## Overview of density of states near the Fermi level and work function in sheets that contain titanium

For 8 sheets that contain titanium, we calculated the density of states near the Fermi level and work function with r2SCAN+rVV10 in VASP 6.6.1, and the results are collected below. Structures were not relaxed in these runs but taken from a prior relaxation with PBE+D3(BJ).

| crystal | form | DOS within 0.2 eV of the Fermi level (states/eV per atom) | work function (eV) |
|---|---|---|---|
| TiS2 | 4 layers | 0.09 | 6.0 |
| TiSn2Se6 | single layer | 0.16 | 5.8 |
| TiSnSe2S2 | 2 layers | 0.18 | 6.1 |
| TiSeS | 4 layers | 0.20 | 5.6 |
| TiSnSe4 | 3 layers | 0.21 | 5.9 |
| TiSe2 | 5 layers | 0.24 | 5.5 |
| TiTaTe2S2 | single layer | 0.56 | 4.8 |
| TiBr3 | 2 layers | 0.73 | 5.2 |

Of all the entries, TiBr3 comes out with the highest density of states near the Fermi level (0.73 states/eV per atom) and TiS2 with the lowest density of states near the Fermi level (0.09 states/eV per atom). Broadly speaking, crystals whose density of states near the Fermi level is higher mostly have a smaller work function. This does not hold for TiSnSe2S2 and TiS2. The density of states near the Fermi level of TiSnSe2S2 is higher (0.18 states/eV per atom against 0.09 states/eV per atom), but its work function of 6.1 eV is larger than the 6.0 eV of TiS2. The mean density of states near the Fermi level is 0.20 states/eV per atom for the 5 crystals that contain selenium and 0.46 states/eV per atom for all the others.